Each row is one of 10 point defects in crystals that contain tantalum, with its calculated maximum gap near the Fermi level and maximum atomic spin moment. The method was r2SCAN+D3(BJ)-ATM, and the program was the unnamed code. Before these calculations, each structure was relaxed with r2SCAN.

| crystal | crystal structure | defect | max. gap near the Fermi level (eV) | max. spin moment of an atom (μB) |
|---|---|---|---|---|
| TaNbO5 | Pm | N-doped, cell of 28 atoms | 1.31 | 0.628 |
| TaAlO4 | Pbcn | W-doped, cell of 48 atoms | 2.69 | 0.423 |
| Ta3NbN4O4 | Cm | Ta interstitial, cell of 37 atoms | 0.99 | 0.197 |
| TaNbAl2O8 | Pnc2 | Al vacancy (site 2 of 2), cell of 47 atoms | 2.62 | 0.693 |
| Ta3N5 | Cmcm | Ru-doped, cell of 48 atoms | 0.58 | 1.570 |
| ScTaO4 | P2/c | Sc vacancy, cell of 23 atoms | 3.33 | 0.799 |
| LuYTa2O8 | C2 | far pair of N dopants, cell of 24 atoms | 2.67 | 0.587 |
| MgTa2O6 | P4_2/mnm | Ru-doped, cell of 36 atoms | 1.37 | 1.766 |
| YTaO4 | P2/c | Sn-doped, cell of 24 atoms | 4.51 | 0.284 |
| Ba2TaBiO6 | R-3 | Ta-on-Ba antisite, cell of 40 atoms | 2.11 | 0.083 |

The largest maximum gap near the Fermi level belongs to Sn-doped YTaO4 (4.51 eV), and the smallest maximum gap near the Fermi level to Ru-doped Ta3N5 (0.58 eV). Maximum atomic spin moment and maximum gap near the Fermi level show no clear relation in this table.